Calculated densities of states near the Fermi level of crystals that contain selenium

Calculations with VASP at the TPSS level furnish the densities of states near the Fermi level of the 16 crystals that contain selenium collected in the following table. All structures had been relaxed beforehand at the rev-vdW-DF2 level. It should be borne in mind that the mean atomic mass follows from the formula rather than from the calculations.

```
crystal,structure,mean atomic mass (u),DOS within 0.2 eV of the Fermi level (states/eV per atom)
SnPbSe3,R3m,112.6,0.281
NbWSe2S2,P3m1,83.1,0.481
ReSnSe4,P-3m1,103.5,0.438
PdSe2,CdI2 type,88.1,0.414
VPtSe3S,P3m1,85.8,0.481
SnTeSe,P6_3mc,108.4,0.588
SiPbSe3,R3m,94.4,0.227
Ga2Te2Se,R-3m,94.7,0.396
CdSnSe2,P4mm,97.3,0.182
PtReSe4,P3m1,116.2,0.526
PdSe2,P6_3/mmc,88.1,0.544
TaMoTe2Se2,P3m1,115.0,0.517
Fe2AsPSe6,Cm,69.1,0.618
Pt2AsPSe6,Cm,97.0,0.568
GePbSe3,R3m,103.3,0.451
Lu2AlAuSe5,P3m1,107.6,0.152
```

Within this table, the density of states near the Fermi level and the mean atomic mass show no clear relation to one another.